**Barium vacancies in crystals that contain oxygen: maximum shift of a host atom and outward shift of the neighbours**

Table contents: maximum shift of a host atom and outward shift of the neighbours of 11 barium vacancies in crystals that contain oxygen, from PBEsol calculations performed with Quantum ESPRESSO.

| crystal | crystal structure | defect | max. shift of a host atom (Å) | mean outward shift of neighbours (Å) |
|---|---|---|---|---|
| Ba2CuBrO2 | R-3m | Ba vacancy, cell of 23 atoms | 0.40 | 0.40 |
| Ba2ZnGe2O7 | P-42_1m | Ba vacancy, cell of 23 atoms | 0.43 | 0.22 |
| BaSnO3 | cubic perovskite | Ba vacancy, cell of 39 atoms | 0.13 | 0.13 |
| BaAlBO3F2 | P-62c | Ba vacancy, cell of 47 atoms | 0.14 | 0.12 |
| Ba2ZrHfO6 | P4/mmm | Ba vacancy, cell of 29 atoms | 0.12 | 0.09 |
| Ba2ZrTaO6 | P4/mmm | Ba vacancy, cell of 29 atoms | 0.14 | 0.07 |
| BaSrZrNbO6 | F-43m | Ba vacancy, cell of 39 atoms | 0.08 | 0.07 |
| Ba2TiPbO6 | Fm-3m | Ba vacancy, cell of 29 atoms | 0.11 | 0.07 |
| BaTiO3 | Pmm2 | Ba vacancy, +1.5% biaxial strain in the (100) plane, cell of 29 atoms | 0.07 | 0.04 |
| Ba2LiOsO6 | Fm-3m | Ba vacancy, cell of 39 atoms | 0.08 | 0.04 |
| BaMoO3 | cubic perovskite | Ba vacancy, cell of 34 atoms | 0.04 | 0.02 |

The data show a general trend of maximum shift of a host atom rising with outward shift of the neighbours. Compared with the Ba vacancy in Ba2ZrTaO6, the Ba vacancy in Ba2ZrHfO6 has a larger outward shift of the neighbours (0.09 Å against 0.07 Å), while its maximum shift of a host atom is smaller (0.12 Å against 0.14 Å). Among the listed crystals, maximum shift of a host atom is largest for the Ba vacancy in Ba2ZnGe2O7 (0.43 Å) and smallest for the Ba vacancy in BaMoO3 (0.04 Å).